### Calculated volume per atom and maximum atomic spin moment of crystals of four elements

For this part of the work we calculated the volume per atom and maximum atomic spin moment of 6 crystals of four elements, using PBE+D3(BJ) as implemented in VASP 6.6.1, and the results are collected in the table below. The column for mean atomic mass is derived from the formulas alone and required no calculation.

```
crystal,structure,volume per atom (Å³),max. spin moment of an atom (μB),mean atomic mass (u)
VW2MoSe8,P3m1,19.7,0.825,95.53
VAsTe2Se2,P2/m,23.5,1.040,89.83
TaVMo2Se8,P-6m2,20.0,0.834,87.96
ErAuH2F2,R3m,14.7,2.733,67.37
NbVTeS3,P3m1,19.3,0.691,61.27
ZrHfV2S8,P2/m,18.8,1.048,52.34
```

Among these crystals, VAsTe2Se2 has the largest volume per atom, at 23.5 Å³, while ErAuH2F2 has the smallest, at 14.7 Å³. As the volume per atom becomes larger, the mean atomic mass generally becomes higher as well, though a few crystals may depart from this pattern. Against this trend, VAsTe2Se2 combines a larger volume per atom than VW2MoSe8 (23.5 Å³ versus 19.7 Å³) with a mean atomic mass that is lower (89.83 u versus 95.53 u). On average, the volume per atom is 21.1 Å³ among the 3 crystals that contain selenium, compared with 17.6 Å³ among the rest of the table.